In this round I calculated band gaps for 10 crystals of space group P3m1 that contain sulfur using VASP with PBEsol, and I list the values here. The crystal structures used here had already been relaxed with PBE before I ran these calculations. Mean atomic masses follow from the formulas alone. They are not output of the calculations.

```json
[
  {"crystal": "HgPbSeS", "mean atomic mass (u)": 129.71, "band gap (eV)": 0.160},
  {"crystal": "ZnCd2SeS2", "mean atomic mass (u)": 72.22, "band gap (eV)": 0.514},
  {"crystal": "Hg2SeS", "mean atomic mass (u)": 128.05, "band gap (eV)": 0.000},
  {"crystal": "Zn3TeSeS", "mean atomic mass (u)": 72.46, "band gap (eV)": 0.247},
  {"crystal": "CdPbSeS", "mean atomic mass (u)": 107.66, "band gap (eV)": 1.004},
  {"crystal": "ZnCuSeS", "mean atomic mass (u)": 59.99, "band gap (eV)": 0.000},
  {"crystal": "Cu2SeS", "mean atomic mass (u)": 59.53, "band gap (eV)": 0.000},
  {"crystal": "K2Pb2CS", "mean atomic mass (u)": 89.44, "band gap (eV)": 0.000},
  {"crystal": "ZnPbSeS", "mean atomic mass (u)": 95.90, "band gap (eV)": 0.734},
  {"crystal": "MgCdS2", "mean atomic mass (u)": 50.21, "band gap (eV)": 1.798}
]
```

The values of band gap do not follow the mean atomic mass in any obvious way. Averaged over the 3 crystals that contain cadmium, the band gap is 1.105 eV. For the rest it is 0.163 eV. In the series ZnPbSeS 0.734 eV, CdPbSeS 1.004 eV, HgPbSeS 0.160 eV, only one element changes, moving down a group, but the band gap does not change in one direction throughout.